## Results for films with (100) faces, mean nearest-neighbour distance and density of states near the Fermi level

Below are the mean nearest-neighbour distance and density of states near the Fermi level for 14 films with (100) faces, calculated with LDA as implemented in CP2K 2026.2.

| crystal | crystal structure | film | mean nearest-neighbour distance (Å) | DOS within 0.2 eV of the Fermi level (states/eV per atom) |
|---|---|---|---|---|
| VO2(100) | P4_2/mnm | 4.5 Å | 1.7681 | 0.943 |
| Ni2B(100) | I4/mcm | 4.9 Å | 1.9354 | 0.583 |
| Si2Ge2SnC(100) | Imm2 | 5.6 Å | 2.0684 | 0.303 |
| AlNi3Si2(100) | – | 8 Å, Al at the surface | 2.2562 | 0.483 |
| TlNi2S2(100) | I4/mmm | 3.7 Å | 2.2618 | 0.636 |
| CaCo2P2(100) | I4/mmm | 5.7 Å | 2.2647 | 0.511 |
| TiNiSi2(100) | Pmmn | 5.8 Å | 2.3039 | 0.536 |
| NiGe(100) | Pnma | 7.9 Å | 2.3179 | 0.557 |
| CuSe2(100) | Pnnm | 7.5 Å | 2.3608 | 0.580 |
| TiSi(100) | Pnma | 9.7 Å | 2.4223 | 0.555 |
| TiSi2(100) | Cmcm | 5.3 Å | 2.4731 | 0.846 |
| Zr5Ga9Si6(100) | – | 10 Å, Si at the surface | 2.6553 | 0.287 |
| ZrAl3(100) | I4/mmm | 5.9 Å | 2.7286 | 0.658 |
| CuAg2Sn(100) | Pmn2_1 | 9.2 Å | 2.7455 | 0.261 |

CuAg2Sn(100) has the largest mean nearest-neighbour distance in the table at 2.7455 Å, while VO2(100) has the smallest at 1.7681 Å. The density of states near the Fermi level does not follow the mean nearest-neighbour distance in any clear way in this set. ZrAl3(100) and CuAg2Sn(100) have nearly the same mean nearest-neighbour distance (2.7286 Å and 2.7455 Å), yet their density of states near the Fermi level differs clearly, at 0.658 states/eV per atom and 0.261 states/eV per atom.